All of the numbers in the following table come from calculations with PBE, run in CP2K. They give the density and mean nearest-neighbour distance of 10 crystals that contain zirconium.

| crystal | structure | density (g/cm³) | mean nearest-neighbour distance (Å) |
|---|---|---|---|
| ZrTi2NbSi8 | Amm2 | 4.6 | 2.5300 |
| Zr2Si3Ge4C | R3m | 5.2 | 2.3468 |
| ZrHf2N2 | P2/m | 11.2 | 2.2663 |
| Zr2ZnAl2Ni | C2/m | 5.9 | 2.5799 |
| ZrCu | CsCl type | 7.3 | 2.8351 |
| ZrTiN2 | R-3m | 6.3 | 2.1974 |
| SrZrSnPbO6 | I-4 | 7.0 | 2.2149 |
| Sr2ZrHfO6 | Amm2 | 6.2 | 2.2134 |
| ZrTiPd2Sn2 | P-4m2 | 7.7 | 2.7357 |
| ZrWSi2Ge2 | Amm2 | 8.2 | 2.7492 |

Of all the crystals listed, ZrCu has the largest mean nearest-neighbour distance (2.8351 Å) and ZrTiN2 the smallest (2.1974 Å). Sorting the table by mean nearest-neighbour distance leaves the values of density in no recognisable order, so the two appear unrelated in this set.

With PBE, the calculated volumes are usually a bit larger than the measured ones, and the densities are therefore slightly low.